## Summary of volume per atom and net spin moment per atom outside the frozen 4f shells in crystals that contain neodymium

Using VASP with PBE, we computed volume per atom and net spin moment per atom outside the frozen 4f shells for 9 crystals that contain neodymium. The values follow. Mean atomic masses come directly from the formulas, not from the calculations. Since PBE tends to give slightly larger volumes than measured, the densities are likely slightly too low. These calculations say nothing about whether all of the crystals can be made. Some are known only on paper.

```
crystal,structure,mean atomic mass (u),volume per atom (Å³),"net moment per atom, without frozen 4f (μB)"
Nd4HoMn2Sb,I4/mcm,121.7,27.67,0.506
LiNd2Co2,P4/mbm,82.7,21.36,0.245
NdCoAs,Pnma,92.7,18.85,0.268
Nd3Cd6FeCo8,Cmmm,90.8,17.89,0.657
NdFe6Ge5Sn,Cmcm,73.9,15.07,0.915
Nd2Co14Sn3,R3m,77.4,14.68,1.028
Nd2Fe3Ni9As7,P-6,71.8,14.24,0.318
Nd2Cr15Ga2,R-3m,63.6,14.19,0.000
NdSmFe4Co13,R3m,67.6,13.11,1.498
```

Broadly, a crystal with a higher mean atomic mass also has a larger volume per atom. This does not hold for NdCoAs and LiNd2Co2. Although NdCoAs has the higher mean atomic mass (92.7 u against 82.7 u), its volume per atom of 18.85 Å³ is smaller than the 21.36 Å³ of LiNd2Co2. Of all entries, Nd4HoMn2Sb has the largest volume per atom, at 27.67 Å³, and NdSmFe4Co13 the smallest, at 13.11 Å³.